**Elastic constant C11 and elastic constant C33 across crystals that contain germanium**

The table below gives elastic constant C11 and elastic constant C33 for 12 crystals that contain germanium, all calculated with PET-OMat-S using UPET.

```json
[
  {"crystal": "Si5GeC4 (R3m)", "C11 (GPa)": 318.5, "C33 (GPa)": 123.9},
  {"crystal": "YCo6Ge6 (P6/mmm)", "C11 (GPa)": 263.6, "C33 (GPa)": 403.3},
  {"crystal": "MnCo2CuGe2 (P-3m1)", "C11 (GPa)": 262.2, "C33 (GPa)": 212.1},
  {"crystal": "MnCuGe2O6 (R3)", "C11 (GPa)": 256.8, "C33 (GPa)": 215.2},
  {"crystal": "HfZn2Ge (P4/mmm)", "C11 (GPa)": 165.8, "C33 (GPa)": 121.6},
  {"crystal": "Si7Ge5 (P3m1)", "C11 (GPa)": 145.4, "C33 (GPa)": 167.4},
  {"crystal": "Si14GeSn (P-42m)", "C11 (GPa)": 136.0, "C33 (GPa)": 136.9},
  {"crystal": "Ga2FeMoGe2 (P-4m2)", "C11 (GPa)": 122.6, "C33 (GPa)": 253.4},
  {"crystal": "CaGe2 (R-3m)", "C11 (GPa)": 101.6, "C33 (GPa)": 80.3},
  {"crystal": "GeSn2S3 (P-3m1)", "C11 (GPa)": 90.7, "C33 (GPa)": 81.0},
  {"crystal": "SiGeSn2Pb2 (P3m1)", "C11 (GPa)": 59.5, "C33 (GPa)": 69.1},
  {"crystal": "GePb2C (P3m1)", "C11 (GPa)": 59.0, "C33 (GPa)": 68.0}
]
```

On the whole, elastic constant C33 rises with elastic constant C11 in this table, with some exceptions. Si5GeC4 does not fit the trend. Compared with Ga2FeMoGe2, its elastic constant C11 is higher (318.5 GPa against 122.6 GPa), while its elastic constant C33 is lower (123.9 GPa against 253.4 GPa). Averaged over the 3 crystals that contain tin, the elastic constant C33 is 95.7 GPa, against 182.8 GPa for the rest.